The table below lists the Debye temperature and elastic constant C33 of 11 crystals that contain nitrogen, as calculated with PBE in VASP 6.6.1. The mean atomic mass is not a calculated result. It follows directly from the chemical formula.

```
crystal,structure,elastic Debye temperature (K),C33 (GPa),mean atomic mass (u)
B3PN2,I-4m2,1441,557.84,15.24
ScAlGaN3,P3m1,772,480.54,30.61
Sc3InN4,R-3m,694,378.15,38.21
GaIn2N3,P-3m1,451,357.60,56.90
ScN,P6_3/mmc,614,345.06,29.48
Ga3InN4,P3m1,523,322.12,47.50
ZrGeN2,R-3m,551,316.48,47.97
YAl2InN4,P3m1,433,271.05,39.21
YInN2,P4/mmm,520,265.44,57.94
Sn3N4,P6_3/m,320,240.46,58.88
MgCu2N2,P-3m1,455,135.02,35.88
```

Among all entries, B3PN2 shows the highest elastic constant C33 and MgCu2N2 the lowest elastic constant C33, with values of 557.84 GPa and 135.02 GPa respectively. Comparing the columns shows that a higher elastic constant C33 mostly accompanies a higher Debye temperature, even if the pattern has exceptions. The tendency does not hold for ZrGeN2 and GaIn2N3. Here the crystal with the higher Debye temperature is ZrGeN2 (551 K against 451 K), but the elastic constant C33 of ZrGeN2 (316.48 GPa) is lower than that of GaIn2N3 (357.60 GPa). The comparison of GaIn2N3 with MgCu2N2 shows that nearly equal Debye temperature (451 K against 455 K) can come with a clearly different elastic constant C33 (357.60 GPa against 135.02 GPa).